### Results for crystals that contain hydrogen: band gap, bulk modulus, Poisson's ratio and shear modulus

Calculations with rVV10 in the unnamed code provided the band gap, bulk modulus, Poisson's ratio and shear modulus of 8 crystals that contain hydrogen, which are listed in the table below. Calculations of this kind do not show whether all of these crystals can be made, and some of them exist only on paper.

| crystal | structure | band gap (eV) | bulk modulus (GPa) | Poisson's ratio | shear modulus (GPa) |
|---|---|---|---|---|---|
| PbH9C3I | P2_1/m | 2.76 | 10 | 0.295 | 4.7 |
| H8SeC13 | P2/c | 2.21 | 13 | 0.379 | 3.5 |
| PH2SeC8F3 | P-1 | 1.29 | 16 | 0.300 | 7.5 |
| H2C9S2Br2N2 | P-1 | 1.27 | 19 | 0.308 | 8.2 |
| SrAlSiH | P3m1 | 0.73 | 52 | 0.194 | 40.1 |
| CaAlSiH | P3m1 | 0.50 | 54 | 0.213 | 38.2 |
| FeH2O2 | P-3m1 | 0.29 | 54 | 0.266 | 29.7 |
| VCuH4O4 | P-1 | 0.27 | 35 | 0.348 | 12.0 |

Among these crystals, PbH9C3I has the largest band gap, at 2.76 eV, and VCuH4O4 the smallest, at 0.27 eV. In general, a larger band gap goes with a lower bulk modulus, although the trend is not strict. CaAlSiH and VCuH4O4 run against this tendency. CaAlSiH has the larger band gap of the two (0.50 eV and 0.27 eV), while its bulk modulus is higher (54 GPa and 35 GPa).